Crystals that contain tungsten and their minimum direct gap and density

The minimum direct gap and density given below for 15 crystals that contain tungsten were obtained from PBE+rVV10L calculations performed with VASP 6.6.1.

```
crystal            minimum direct gap (eV)  density (g/cm³)
WTeSe (P3m1)                          0.39              9.4
WMoTe2Se2 (P-6m2)                     0.46              8.3
WMoTe4 (P-6m2)                        0.94              8.6
WTe2 (P6_3/mmc)                       1.01              9.5
W2TeSe3 (P3m1)                        1.13              9.2
WMoTe2Se2 (P3m1)                      1.14              8.3
WMoSe4 (P-6m2)                        1.29              7.9
WTeSe (P-3m1)                         1.31              9.3
W2SeS3 (P3m1)                         1.39              7.9
WMoS4 (P-6m2)                         1.49              6.2
WO3 (ReO3 type)                       1.65              6.9
WSeS (P-3m1)                          1.67              8.3
WS2 (P6_3/mmc)                        1.80              7.5
WS2 (R3m)                             1.87              7.5
Cd2WMoO8 (P2)                         2.52              6.8
```

- Across the table, the minimum direct gap is largest for Cd2WMoO8 (2.52 eV) and smallest for WTeSe (P3m1) (0.39 eV).
- Crystals with a higher density generally have a smaller minimum direct gap, although the trend is not without exceptions.
- A comparison of WTeSe (P-3m1) and WMoTe2Se2 (P-6m2) runs against this tendency. WTeSe (P-3m1) has the higher density of the two (9.3 g/cm³ against 8.3 g/cm³), while its minimum direct gap (1.31 eV) is larger than that of WMoTe2Se2 (P-6m2) (0.46 eV).